Lattice parameter c, maximum zone-centre phonon frequency without LO shift and volume per atom of crystals of space group P4_2/nmc

The table lists the lattice parameter c, maximum zone-centre phonon frequency without LO shift and volume per atom of 6 crystals of space group P4_2/nmc, calculated with PBE in CP2K.

| crystal | c (Å) | max. phonon at Γ, no LO shift (cm⁻¹) | volume per atom (Å³) |
|---|---|---|---|
| HfO2 | 5.1995 | 664.72 | 11.041 |
| ZrO2 | 5.2833 | 619.12 | 11.605 |
| HfS2 | 6.4028 | 381.49 | 20.329 |
| ZrS2 | 6.4142 | 364.00 | 20.909 |
| HfSe2 | 6.7488 | 228.13 | 23.913 |
| ZrSe2 | 6.7449 | 223.28 | 24.419 |

- The lattice parameter c ranges from 5.1995 Å for HfO2 to 6.7488 Å for HfSe2.
- As a rule, where the lattice parameter c is larger, the volume per atom is larger too.
- HfSe2 and ZrSe2 run against this: HfSe2 has the larger lattice parameter c (6.7488 Å against 6.7449 Å), yet its volume per atom is smaller (23.913 Å³ against 24.419 Å³).

Calculated with PBE, volumes are usually a little larger than measured and densities a little smaller.